## Films that contain nickel: computed surface energy and mean nearest-neighbour distance

For 8 films that contain nickel, the surface energy and mean nearest-neighbour distance given here come from PBEsol calculations run in GPAW 26.7.0.

```
crystal         crystal structure    film  surface energy (J/m²)  mean nearest-neighbour distance (Å)
CoNiSiGe(110)                Pmm2   8.9 Å                    1.3                                 2.32
Ni3S2(0001)                   R32   4.7 Å                    1.5                                 2.17
MnInNi2(110)              Heusler   4.2 Å                    1.6                                 2.47
NiGe(001)                    Pnma  11.5 Å                    1.7                                 2.33
TiNiSi4(11-20)               R-3m   5.5 Å                    1.7                                 2.33
NiCu2(001)                 I4/mmm   5.3 Å                    1.8                                 2.46
NiRuGe2(001)                 P2_1   9.5 Å                    2.2                                 2.38
VNiSi(110)           half-Heusler   3.8 Å                    2.2                                 2.25
```

The mean nearest-neighbour distance of MnInNi2(110), 2.47 Å, is the largest mean nearest-neighbour distance listed, while that of Ni3S2(0001), 2.17 Å, is the smallest mean nearest-neighbour distance. The table gives no sign of a systematic relation between mean nearest-neighbour distance and surface energy. A close mean nearest-neighbour distance, 2.32 Å against 2.33 Å, does not give CoNiSiGe(110) and NiGe(001) a close surface energy, which is 1.3 J/m² against 1.7 J/m².